Films that contain mercury: mean nearest-neighbour distance, surface energy and band gap

This page collects calculated mean nearest-neighbour distance, surface energy and band gap for 8 films that contain mercury. The calculations used PBE as implemented in VASP.

| crystal | crystal structure | film | mean nearest-neighbour distance (Å) | surface energy (J/m²) | band gap (eV) |
|---|---|---|---|---|---|
| HgWTeO6(100) | P-42_1m | 8.0 Å | 1.8733 | 0.35 | 2.21 |
| MgHg2SeS2(11-20) | P3m1 | 4.3 Å | 2.4225 | 0.12 | 2.15 |
| ZnHg2SeS2(11-20) | P3m1 | 4.2 Å | 2.4203 | 0.10 | 1.56 |
| Zn4HgTeSe4(100) | Imm2 | 6.3 Å | 2.4950 | 0.27 | 1.23 |
| ZnCdHgTe3(010) | Imm2 | 6.9 Å | 2.7428 | 0.19 | 1.14 |
| CdHg4S5(100) | I-4m2 | 8.5 Å | 2.5116 | 0.19 | 0.85 |
| LaHg(110) | CsCl type | 13.8 Å | 3.3171 | 0.67 | 0.00 |
| KHg2(110) | Imma | 11.2 Å | 3.2921 | 0.21 | 0.00 |

Sorting by mean nearest-neighbour distance roughly reverses the order by band gap: a larger mean nearest-neighbour distance mostly goes with a smaller band gap. An exception appears with MgHg2SeS2(11-20), whose mean nearest-neighbour distance of 2.4225 Å exceeds that of ZnHg2SeS2(11-20) (2.4203 Å). Its band gap, 2.15 eV, is nevertheless larger than that of ZnHg2SeS2(11-20), 1.56 eV. The mean nearest-neighbour distance is largest for LaHg(110) and smallest for HgWTeO6(100), with values of 3.3171 Å and 1.8733 Å.